Electron affinity, minimum direct gap, ionisation energy and surface energy for a set of films that contain magnesium

Calculations with PBE in ABINIT 10.8.3 were carried out for 6 films that contain magnesium. The table gives the resulting electron affinity, minimum direct gap, ionisation energy and surface energy.

\begin{tabular}{lrrrrrr}
\hline
crystal & crystal structure & film & electron affinity (eV) & minimum direct gap (eV) & ionisation energy (eV) & surface energy (J/m²) \\
\hline
Mg2AsI(11-20) & R3m & 8.9 Å & 3.8 & 1.434 & 5.095 & 0.25 \\
MgO(001) & rock salt & 6.4 Å & 1.8 & 3.462 & 5.260 & 0.89 \\
MgTe(10-10) & wurtzite & 8.0 Å & 3.3 & 2.492 & 5.830 & 0.28 \\
MgAlGaO4(11-20) & R3m & 4.8 Å & 3.7 & 2.703 & 6.445 & 0.75 \\
CaMgF4(010) & Cmmm & 14.3 Å & 2.5 & 5.867 & 8.266 & 0.47 \\
MgZnF4(100) & P-42\_1m & 4.7 Å & 4.1 & 4.730 & 8.878 & 0.51 \\
\hline
\end{tabular}

On the whole, the ionisation energy is higher where the minimum direct gap is larger, though the tendency is not strict. MgO(001) and MgTe(10-10) run against this tendency. MgO(001) has the larger minimum direct gap of the two (3.462 eV against 2.492 eV), yet its ionisation energy is lower (5.260 eV against 5.830 eV). Of the crystals in the table, MgZnF4(100) has the highest ionisation energy (8.878 eV) and Mg2AsI(11-20) the lowest (5.095 eV).